Point defects in crystals that contain magnesium and their calculated outward shift of the neighbours, maximum shift of a host atom and defect formation energy

The table lists the outward shift of the neighbours, maximum shift of a host atom and defect formation energy of 10 point defects in crystals that contain magnesium. All values were calculated with PBE in VASP.

| crystal | crystal structure | defect | mean outward shift of neighbours (Å) | max. shift of a host atom (Å) | defect formation energy (eV) |
|---|---|---|---|---|---|
| Mg2CoO4 | spinel | Co-on-Mg antisite, cell of 28 atoms | -0.15 | 0.155 | 2.381 |
| MgCdSn2O6 | R3 | Mg-on-Cd antisite, cell of 40 atoms | -0.12 | 0.158 | -3.108 |
| Mg5ZnO6 | P2/m | O vacancy (site 3 of 4), cell of 23 atoms | -0.04 | 0.273 | 5.371 |
| MgZnO2 | R-3m | Zn-on-Mg antisite, −1.6% biaxial strain in the (0001) plane, cell of 28 atoms | 0.03 | 0.031 | 2.909 |
| MgSn2Se2S | P-3m1 | Sn-on-S antisite, cell of 24 atoms | 0.03 | 0.159 | 2.208 |
| Mg2Cu3Au | R-3m | Au-on-Cu antisite, −0.75% biaxial strain in the (0001) plane, cell of 24 atoms | 0.05 | 0.115 | -0.225 |
| Mg2SiGeN4 | Pc | Mg-on-Ge antisite, cell of 32 atoms | 0.15 | 0.182 | 2.943 |
| Mg3ZnO4 | P-6m2 | Mg vacancy (site 1 of 2), cell of 31 atoms | 0.16 | 0.215 | 7.670 |
| Mg2SiSnN4 | I-4 | Mg vacancy (site 1 of 2), cell of 31 atoms | 0.20 | 0.204 | 5.300 |
| MgZn4O5 | R3m | Zn vacancy (site 1 of 4), cell of 29 atoms | 0.24 | 0.261 | 5.310 |

No crystal in the table has a defect formation energy above that of the Mg vacancy in Mg3ZnO4, which is 7.670 eV. None has a defect formation energy below that of the Mg-on-Cd antisite in MgCdSn2O6, which is -3.108 eV. In most cases, the crystal with the higher defect formation energy also has the larger maximum shift of a host atom. The Zn-on-Mg antisite in MgZnO2 and the Mg-on-Cd antisite in MgCdSn2O6 go against this tendency. The defect formation energy of the Zn-on-Mg antisite in MgZnO2 is higher, at 2.909 eV against -3.108 eV. Yet its maximum shift of a host atom is smaller, at 0.031 Å against 0.158 Å. Consider the 4 crystals that contain zinc. Their defect formation energy has a mean of 5.315 eV. The other crystals have a mean defect formation energy of 1.583 eV.